# Calculated Debye temperature, elastic constant C44 and Poisson's ratio for crystals that contain nitrogen

Using SevenNet 0.13.0 and the SevenNet-0 method, we computed the Debye temperature, elastic constant C44 and Poisson's ratio for 10 crystals that contain nitrogen, and the table gathers them in one place.

| crystal | structure | elastic Debye temperature (K) | C44 (GPa) | Poisson's ratio |
|---|---|---|---|---|
| Si3Ge3N8 | R-3m | 849 | 133.79 | 0.26 |
| Zr4HfC2N3 | I4/mmm | 552 | 98.69 | 0.29 |
| HfTi4N4 | I4/m | 599 | 95.25 | 0.29 |
| Nb2WCN2 | P3m1 | 511 | 104.83 | 0.31 |
| ZrHf3W2N6 | R3 | 416 | 84.33 | 0.31 |
| Hf5CN4 | R-3m | 407 | 122.78 | 0.33 |
| Cd2Fe6CN | P4/mmm | 402 | 46.22 | 0.35 |
| Ti4W2CN | P-3m1 | 376 | 47.32 | 0.37 |
| Nb6CN2 | P-31m | 406 | 74.31 | 0.38 |
| TaNb4N5 | R-3m | 324 | 66.84 | 0.41 |

Crystals with a higher Debye temperature tend to have a lower Poisson's ratio. Compare Nb6CN2 and Cd2Fe6CN: the Debye temperature is higher for Nb6CN2 (406 K, against 402 K), while the Poisson's ratio is higher (0.38, against 0.35). Of all the crystals in the table, Si3Ge3N8 has the highest Debye temperature, at 849 K, and TaNb4N5 has the lowest, at 324 K.